**Data on band gaps for crystals of space group R3**

The table lists the band gaps of 8 crystals of space group R3, calculated with LDA in ABINIT 10.8.3. The structures used here were obtained from an earlier relaxation with r2SCAN. The mean atomic mass requires no calculation, as the formula determines it.

| crystal | mean atomic mass (u) | band gap (eV) |
|---|---|---|
| Co3PtSi4 | 60.53 | 0.00 |
| Co3IrSi4 | 60.17 | 0.00 |
| Zr3Sn3N8 | 52.99 | 1.04 |
| Co3PdSi4 | 49.44 | 0.00 |
| Co3NiSi4 | 43.48 | 0.00 |
| Mg2GeSnO6 | 33.59 | 3.24 |
| Zr3Si3N8 | 33.57 | 2.36 |
| Mg2TiGeO6 | 26.51 | 3.21 |

- The mean band gap is 0.00 eV among the 4 crystals that contain cobalt and 2.46 eV among the others.
- Crystals with a higher mean atomic mass tend to have a smaller band gap.
- Zr3Sn3N8 departs from this trend: its mean atomic mass of 52.99 u exceeds the 43.48 u of Co3NiSi4, yet its band gap of 1.04 eV is larger than the 0.00 eV of Co3NiSi4.